This table gives calculated values of the minimum direct gap and volume per atom for 15 crystals of space group I4mm. All calculations were carried out with PBEsol in Quantum ESPRESSO.

| crystal | minimum direct gap (eV) | volume per atom (Å³) |
|---|---|---|
| Y2Sc2InN5 | 0.23 | 12.789 |
| YSc2Al2N5 | 0.38 | 11.011 |
| YAlInN3 | 1.01 | 12.032 |
| Ca4BiSbO | 1.08 | 25.357 |
| HfWO5 | 1.52 | 19.249 |
| ScBiTeO2 | 1.64 | 17.836 |
| Ba3HfTiO7 | 2.00 | 14.892 |
| ScBiSO2 | 2.31 | 15.461 |
| CaLaScO4 | 2.37 | 14.370 |
| RbLaTiO4 | 2.56 | 16.159 |
| LaYMgO4 | 2.81 | 12.592 |
| BaLaScO4 | 3.04 | 14.997 |
| Sr3HfGeO7 | 3.18 | 13.439 |
| SrLaAlO4 | 3.25 | 12.518 |
| SrLaScO4 | 3.31 | 14.271 |

Of the crystals in the table, SrLaScO4 has the largest minimum direct gap (3.31 eV) and Y2Sc2InN5 the smallest minimum direct gap (0.23 eV). The volume per atom and the minimum direct gap do not appear to be related in any clear way for these crystals. Y2Sc2InN5 and LaYMgO4 have nearly the same volume per atom (12.789 Å³ and 12.592 Å³), but clearly different values of minimum direct gap: 0.23 eV and 2.81 eV. The 3 crystals that contain nitrogen have a mean minimum direct gap of 0.54 eV, compared with 2.42 eV for the others.